Distance to the site's neighbours, maximum gap near the Fermi level and substitution energy of point defects in crystals that contain oxygen

This table reports calculated distance to the site's neighbours, maximum gap near the Fermi level and substitution energy for 16 point defects in crystals that contain oxygen. The calculations were made with r2SCAN in VASP.

```json
[
  {"crystal": "WMoO6", "crystal structure": "P4mm", "defect": "V-doped, cell of 32 atoms", "mean distance to neighbours (Å)": 1.8212, "max. gap near the Fermi level (eV)": 0.5, "substitution energy (eV)": 1.7},
  {"crystal": "SnO2", "crystal structure": "Pa-3", "defect": "As-doped, cell of 24 atoms", "mean distance to neighbours (Å)": 2.2598, "max. gap near the Fermi level (eV)": 0.6, "substitution energy (eV)": 7.1},
  {"crystal": "AlCuO2", "crystal structure": "P6_3/mmc", "defect": "Zn-doped, cell of 32 atoms", "mean distance to neighbours (Å)": 1.9713, "max. gap near the Fermi level (eV)": 1.2, "substitution energy (eV)": 0.8},
  {"crystal": "AlGaCu2O4", "crystal structure": "P-3m1", "defect": "Si-doped, cell of 32 atoms", "mean distance to neighbours (Å)": 1.8170, "max. gap near the Fermi level (eV)": 1.4, "substitution energy (eV)": 0.0},
  {"crystal": "LiNO3", "crystal structure": "R-3c", "defect": "Cl-doped, cell of 30 atoms", "mean distance to neighbours (Å)": 2.1766, "max. gap near the Fermi level (eV)": 1.5, "substitution energy (eV)": 2.5},
  {"crystal": "LiNbO2", "crystal structure": "P6_3/mmc", "defect": "Mg-doped, cell of 32 atoms", "mean distance to neighbours (Å)": 2.0683, "max. gap near the Fermi level (eV)": 1.9, "substitution energy (eV)": 1.5},
  {"crystal": "WSnO5", "crystal structure": "Pm", "defect": "Ta-doped, cell of 28 atoms", "mean distance to neighbours (Å)": 2.0035, "max. gap near the Fermi level (eV)": 2.0, "substitution energy (eV)": -1.2},
  {"crystal": "ScZnInO4", "crystal structure": "R3m", "defect": "Ga-doped, cell of 28 atoms", "mean distance to neighbours (Å)": 1.9127, "max. gap near the Fermi level (eV)": 2.3, "substitution energy (eV)": 0.2},
  {"crystal": "ScTaO4", "crystal structure": "P2/c", "defect": "Mo-doped, cell of 24 atoms", "mean distance to neighbours (Å)": 1.9886, "max. gap near the Fermi level (eV)": 2.4, "substitution energy (eV)": 4.1},
  {"crystal": "NaLaTi2O6", "crystal structure": "I-42m", "defect": "Li-doped, cell of 40 atoms", "mean distance to neighbours (Å)": 2.7278, "max. gap near the Fermi level (eV)": 2.5, "substitution energy (eV)": 0.3},
  {"crystal": "SrTiO3", "crystal structure": "cubic perovskite", "defect": "Ga-doped, cell of 35 atoms", "mean distance to neighbours (Å)": 1.9750, "max. gap near the Fermi level (eV)": 2.6, "substitution energy (eV)": 6.1},
  {"crystal": "Mg4SiSnO8", "crystal structure": "F-43m", "defect": "Al-doped, cell of 28 atoms", "mean distance to neighbours (Å)": 1.9629, "max. gap near the Fermi level (eV)": 3.5, "substitution energy (eV)": 1.4},
  {"crystal": "La2O3", "crystal structure": "Ia-3", "defect": "Lu-doped, cell of 40 atoms", "mean distance to neighbours (Å)": 2.2900, "max. gap near the Fermi level (eV)": 3.7, "substitution energy (eV)": 0.0},
  {"crystal": "AlBO3", "crystal structure": "R-3c", "defect": "Si-doped, cell of 40 atoms", "mean distance to neighbours (Å)": 1.6359, "max. gap near the Fermi level (eV)": 4.4, "substitution energy (eV)": 3.7},
  {"crystal": "ZrO2", "crystal structure": "P4_2/nmc", "defect": "Y-doped, cell of 24 atoms", "mean distance to neighbours (Å)": 2.2786, "max. gap near the Fermi level (eV)": 4.5, "substitution energy (eV)": 2.5},
  {"crystal": "Si3GeO8", "crystal structure": "Cmmm", "defect": "Al-doped, cell of 24 atoms", "mean distance to neighbours (Å)": 1.8624, "max. gap near the Fermi level (eV)": 4.9, "substitution energy (eV)": 0.9}
]
```

The substitution energy does not follow the distance to the site's neighbours in any evident way here. The substitution energy ranges from -1.2 eV for Ta-doped WSnO5 to 7.1 eV for As-doped SnO2.